Results for crystals that contain tantalum: density, elastic constant C13, bulk modulus and minimum optical phonon frequency

For each of 15 crystals that contain tantalum, the workflow calculated the density, elastic constant C13, bulk modulus and minimum optical phonon frequency with MACE-MPA-0, using MACE. The results are collected in the following table.

```
crystal,structure,density (g/cm³),C13 (GPa),bulk modulus (GPa),min. optical phonon at Γ (cm⁻¹)
K2TaVO6,P4/mmm,5.46,80.67,175,-453
ScTaO4,I4_1md,6.57,125.58,192,100
Ta2Al3C4,P6_3/mmc,8.04,145.46,236,42
Zr3Ta2Si3,P6_3/mcm,8.40,72.06,167,76
TaCr4CN4,P3m1,8.66,177.32,260,75
ZrTaGe2,P4/mmm,9.17,33.54,134,59
LiTaO2,P6_3/mmc,9.26,65.04,172,58
TaNb2VN4,R-3m,9.39,251.50,279,-51
TaRuPb2O6,P4/mmm,9.79,121.29,168,-64
TiTa2Co8Mo,P3m1,10.79,140.91,200,72
Hf4TaC5,I4/mmm,12.97,145.44,306,98
TaCoRu2,P4/mmm,13.09,234.40,271,91
TaPd3,I4/mmm,13.37,175.59,229,103
Ta3GaRu2,P4/mmm,13.77,149.42,201,62
TaIr2W,P4/mmm,20.02,206.62,317,68
```

Looking at the bulk modulus column, TaIr2W stands at the top with 317 GPa, whereas ZrTaGe2, at 134 GPa, has the lowest bulk modulus of the table. Across the table, crystals with a higher bulk modulus mostly have a higher elastic constant C13 as well, although the link is not strict. One exception is Hf4TaC5 compared with TaCr4CN4. Although the bulk modulus of Hf4TaC5 is higher, at 306 GPa against 260 GPa, its elastic constant C13 of 145.44 GPa is lower than the 177.32 GPa of TaCr4CN4. Another case that does not follow the tendency involves TaIr2W and TaNb2VN4. The bulk modulus of TaIr2W is higher (317 GPa against 279 GPa), but its elastic constant C13 of 206.62 GPa is lower than that of TaNb2VN4, which is 251.50 GPa. For the 4 entries that contain oxygen, the bulk modulus averages 177 GPa, compared with 236 GPa for all other entries. The workflow reports imaginary phonon frequencies as negative numbers, so any negative entry in the table indicates that the structure is unstable in this form.